### Lattice parameter a and density of crystals with the rock-salt structure

For 9 crystals with the rock-salt structure, the table gives the lattice parameter a and density as calculated with PBEsol+D3(BJ)+ATM in GPAW 26.7.0. Mean atomic masses are obtained from the formulas, independently of any calculation.

| crystal | a (Å) | mean atomic mass (u) | density (g/cm³) |
|---|---|---|---|
| KBr | 6.43 | 59.50 | 2.98 |
| CsH | 6.12 | 66.96 | 3.87 |
| MgSe | 5.39 | 51.64 | 4.39 |
| SrO | 5.09 | 51.81 | 5.22 |
| ZrC | 4.63 | 51.62 | 6.89 |
| HfC | 4.59 | 95.25 | 13.08 |
| HfN | 4.48 | 96.25 | 14.22 |
| TaN | 4.35 | 97.48 | 15.71 |
| TiC | 4.27 | 29.94 | 5.11 |

In the table, KBr has the largest lattice parameter a, at 6.43 Å, and TiC has the smallest lattice parameter a, at 4.27 Å. Crystals with a higher density mostly have a smaller lattice parameter a. An exception: HfC, with a higher density than TiC (13.08 g/cm³ against 5.11 g/cm³), has a lattice parameter a of 4.59 Å, which is larger than the 4.27 Å of TiC.